Computed electron affinity, minimum direct gap and ionisation energy for films that contain oxygen

Below are 8 films that contain oxygen. The electron affinity, minimum direct gap and ionisation energy shown for them are PBEsol results from VASP 6.6.1.

| crystal | crystal structure | film | electron affinity (eV) | minimum direct gap (eV) | ionisation energy (eV) |
|---|---|---|---|---|---|
| NbGaO4(010) | Cmmm | 10.0 Å | 5.575 | 1.673 | 7.2 |
| SnO2(001) | Fd-3m | 11.2 Å | 5.245 | 1.141 | 6.4 |
| PbSO3(010) | P2_1/m | 5.3 Å | 2.949 | 3.414 | 6.2 |
| Hf2WO6(010) | – | 8 Å, W at the surface | 3.981 | 1.530 | 5.5 |
| BiAsTeO2(101) | – | 8 Å, As at the surface | 4.590 | 0.846 | 5.3 |
| HfO2(001) | – | 8 Å, Hf at the surface | 2.030 | 3.245 | 5.2 |
| Mg3ZnO4(110) | P4/mmm | 8.5 Å | 2.409 | 2.799 | 4.8 |
| NaLaO2(001) | I4_1/amd | 8.5 Å | 1.216 | 2.109 | 3.3 |

Put the ionisation energy next to the electron affinity. Where the ionisation energy is higher, the electron affinity is mostly larger as well. Compare PbSO3(010) with BiAsTeO2(101). The ionisation energy is 6.2 eV for PbSO3(010) and 5.3 eV for BiAsTeO2(101). The electron affinity is 2.949 eV for PbSO3(010) and 4.590 eV for BiAsTeO2(101). So here the trend breaks, since the electron affinity of PbSO3(010) is smaller.